Each row is one of 9 crystals that contain oxygen. The columns hold the volume per atom and formation energy. We calculated them in SevenNet with SevenNet-0+D3(BJ).

| crystal | structure | volume per atom (Å³) | formation energy (eV/atom) |
|---|---|---|---|
| MgZnSn2O4 | P4mm | 13.978 | -1.57 |
| LuAl2GaO6 | C2/m | 11.444 | -2.93 |
| ZnCdSiGeO6 | R3 | 10.354 | -1.87 |
| NbInO4 | Imm2 | 21.069 | -2.07 |
| MgZn5O6 | C2 | 12.123 | -1.68 |
| SnSiO4 | R-3m | 22.333 | -1.85 |
| Nb2O5 | Cmmm | 14.267 | -2.52 |
| ZrTiGe2O8 | I-4 | 10.148 | -2.46 |
| Y2SiGeO7 | Cm | 13.761 | -3.01 |

Sort the crystals by the volume per atom, and the formation energy shows no clear pattern.